The table below lists the band gaps of 13 crystals that contain zirconium, calculated with PBE0@PBE in GPAW 26.7.0. Structural relaxation preceded the calculations and was carried out with PBE+D3(BJ). Unlike the other columns, the mean atomic mass is derived from the formula rather than from the calculations.

<table>
<tr><th>crystal</th><th>structure</th><th>mean atomic mass (u)</th><th>band gap (eV)</th></tr>
<tr><td>ZrHf2Se6</td><td>P-31m</td><td>102.45</td><td>1.65</td></tr>
<tr><td>ZrHfSnSe6</td><td>P3m1</td><td>95.81</td><td>1.61</td></tr>
<tr><td>Zr2HfSe6</td><td>P-31m</td><td>92.75</td><td>1.56</td></tr>
<tr><td>ZrHfSe2S2</td><td>P2/m</td><td>81.96</td><td>1.74</td></tr>
<tr><td>ZrHf3Se2S6</td><td>Cm</td><td>81.42</td><td>1.93</td></tr>
<tr><td>ZrIN</td><td>Pmmn</td><td>77.38</td><td>3.12</td></tr>
<tr><td>ZrHf2S6</td><td>C2/m</td><td>71.17</td><td>2.35</td></tr>
<tr><td>Zr2Br5Cl3</td><td>P1</td><td>68.83</td><td>4.98</td></tr>
<tr><td>ZrHfS4</td><td>P2/m</td><td>66.33</td><td>2.28</td></tr>
<tr><td>Zr2Se3S3</td><td>Pm</td><td>64.44</td><td>1.89</td></tr>
<tr><td>ZrBrN</td><td>Pmmn</td><td>61.71</td><td>3.76</td></tr>
<tr><td>ZrTe2O8</td><td>P-3m1</td><td>43.13</td><td>5.22</td></tr>
<tr><td>ZrMo2O8</td><td>P-3m1</td><td>37.37</td><td>5.63</td></tr>
</table>

At 5.63 eV, ZrMo2O8 has the largest band gap in the table, and Zr2HfSe6, at 1.56 eV, has the smallest. Crystals with a larger band gap generally have a lower mean atomic mass. Against this tendency, the mean atomic mass of ZrIN is higher than that of Zr2Se3S3, 77.38 u as opposed to 64.44 u, even though ZrIN has the larger band gap of the two (3.12 eV as opposed to 1.89 eV). For the 7 crystals that contain hafnium, the mean band gap comes to 1.87 eV, whereas the other crystals average 4.10 eV.